Below are the surface energy and work function of 11 films with (11-20) faces. They come from PBEsol calculations in GPAW.

```
crystal         crystal structure   film  surface energy (J/m²)  work function (eV)
LuZrHf2(11-20)              P-6m2  9.7 Å                   1.73               3.144
ZrBeSi(11-20)            P6_3/mmc  5.6 Å                   2.51               4.424
GeSiC2(11-20)                 R3m  4.7 Å                   1.96               5.030
NiRu2(11-20)                P-3m1  3.9 Å                   2.91               4.447
Bi2TeSe(11-20)               R-3m  9.4 Å                   0.34               3.922
Ti2AlC(11-20)            P6_3/mmc  6.1 Å                   2.64               3.385
InCuAg2(11-20)               P3m1  6.0 Å                   0.80               4.356
CoPtSeO(11-20)                R3m  7.7 Å                   0.63               4.941
B3PN2(11-20)                 P3m1  4.1 Å                   1.22               5.282
ZnNiSn2(11-20)              P-3m1  8.3 Å                   1.03               4.540
MoB2(11-20)                  R-3m  4.5 Å                   3.35               4.969
```

The largest work function in the table belongs to B3PN2(11-20) (5.282 eV). The smallest work function belongs to LuZrHf2(11-20) (3.144 eV). Here, knowing the surface energy says little about the work function.